### The maximum atomic spin moment and maximum gap near the Fermi level of some point defects in crystals that contain sodium

For 9 point defects in crystals that contain sodium, we worked out the maximum atomic spin moment and maximum gap near the Fermi level. The method was PBEsol, and the program was GPAW. The table shows the values. The crystal structures were relaxed with PBE before these calculations.

| crystal | crystal structure | defect | max. spin moment of an atom (μB) | max. gap near the Fermi level (eV) |
|---|---|---|---|---|
| Na2CuAgO4 | P-1 | N-doped, cell of 24 atoms | 0.30 | 0.55 |
| NaAuF4 | I4/mcm | Sn-doped, cell of 24 atoms | 0.56 | 1.02 |
| Rb3NaMg4F12 | Im-3m | Cu interstitial, cell of 41 atoms | 0.24 | 1.45 |
| NaLiSi2Ge2N6 | Cm | 16.7% C | 0.23 | 2.40 |
| Na4Br3Cl | Pm-3m | 16.7% Te | 0.35 | 2.56 |
| Na2CaOF2 | P4/mmm | Ca vacancy, cell of 23 atoms | 0.32 | 2.66 |
| NaLi7O4 | P-43m | Cd-doped, cell of 48 atoms | 0.12 | 2.87 |
| Na2HCl | C2/m | Se-doped, +0.5% biaxial strain in the (10-10) plane, cell of 36 atoms | 0.33 | 3.22 |
| Cs2NaYF6 | Fm-3m | 16.7% S | 0.46 | 3.70 |

The largest maximum gap near the Fermi level belongs to Cs2NaYF6 with 16.7% S, with 3.70 eV. The smallest maximum gap near the Fermi level belongs to N-doped Na2CuAgO4, with 0.55 eV. The maximum gap near the Fermi level does not tell us much about the maximum atomic spin moment in this table. There is no clear pattern.